Using VASP 6.6.1 with PBEsol, we computed the work function and maximum atomic spin moment of 9 films with (110) faces. The table gives the values.

| crystal | crystal structure | film | work function (eV) | max. spin moment of an atom (μB) |
|---|---|---|---|---|
| NiCu(110) | CsCl type | 9.8 Å | 5.074 | 0.341 |
| Ni3Pd(110) | – | 8 Å, Pd at the surface | 5.193 | 0.747 |
| AlCo2Ru(110) | – | 8 Å, Ru at the surface | 5.338 | 1.243 |
| Co2NiMo2(110) | I4/mmm | 3.7 Å | 4.495 | 1.431 |
| CoNi(110) | P4/mmm | 5.2 Å | 4.962 | 1.872 |
| Fe2CoMo(110) | – | 8 Å, Mo at the surface | 4.867 | 2.413 |
| MnAl(110) | P4/mmm | 3.9 Å | 4.582 | 2.592 |
| MnGa(110) | P4/mmm | 11.3 Å | 4.620 | 3.023 |
| GdN(110) | rock salt | 5.2 Å | 2.572 | 6.856 |

GdN(110) came out with the largest maximum atomic spin moment, 6.856 μB, while NiCu(110) had the smallest maximum atomic spin moment, 0.341 μB. In most cases, the crystals with the larger maximum atomic spin moment showed the smaller work function. An exception to this was found in AlCo2Ru(110) compared with NiCu(110): 1.243 μB against 0.341 μB for the maximum atomic spin moment, which is larger for AlCo2Ru(110), but 5.338 eV against 5.074 eV for the work function, which is larger for AlCo2Ru(110). We saw the same kind of deviation for Fe2CoMo(110) and Co2NiMo2(110). Here Fe2CoMo(110) showed the larger maximum atomic spin moment (2.413 μB, compared with 1.431 μB for Co2NiMo2(110)), but the work function computed for Fe2CoMo(110), 4.867 eV, was larger than the 4.495 eV computed for Co2NiMo2(110). The mean maximum atomic spin moment was 1.098 μB among the 4 crystals that contain nickel and 3.225 μB among the rest.